Each row of the table is one of 13 films with (11-20) faces, and the columns give its density of states near the Fermi level and work function. The numbers were calculated in the unnamed plane-wave code with r2SCAN. Before these calculations, all structures had been relaxed with PBEsol.

```
crystal	crystal structure	film	DOS within 0.2 eV of the Fermi level (states/eV per atom)	work function (eV)
Si5Ge4C(11-20)	R3m	7.5 Å	0.22	4.970
Zr2CN(11-20)	R-3m	9.8 Å	0.37	2.956
HfTaC2(11-20)	R-3m	4.8 Å	0.39	3.764
PdSe(11-20)	NiAs type	5.7 Å	0.50	5.026
ZrTiNbN3(11-20)	P3m1	6.2 Å	0.49	2.942
AlCo2(11-20)	P-3m1	5.9 Å	0.65	4.885
Co2Ni2Pt(11-20)	R3m	3.9 Å	0.85	4.647
Al6CoNiCu2(11-20)	P3m1	4.0 Å	0.64	4.595
TaSiC2(11-20)	R3m	8.0 Å	0.21	4.154
Hf2TaSi3C6(11-20)	–	10 Å, Ta at the surface	0.19	3.857
ZrNbN2(11-20)	P-6m2	6.1 Å	0.47	3.853
VMoN2(11-20)	P-6m2	6.9 Å	0.54	3.783
TiTaC2(11-20)	R-3m	7.7 Å	0.33	3.918
```

The work function ranges from 2.942 eV for ZrTiNbN3(11-20) to 5.026 eV for PdSe(11-20). Knowing the density of states near the Fermi level of a crystal in this table tells you little about its work function.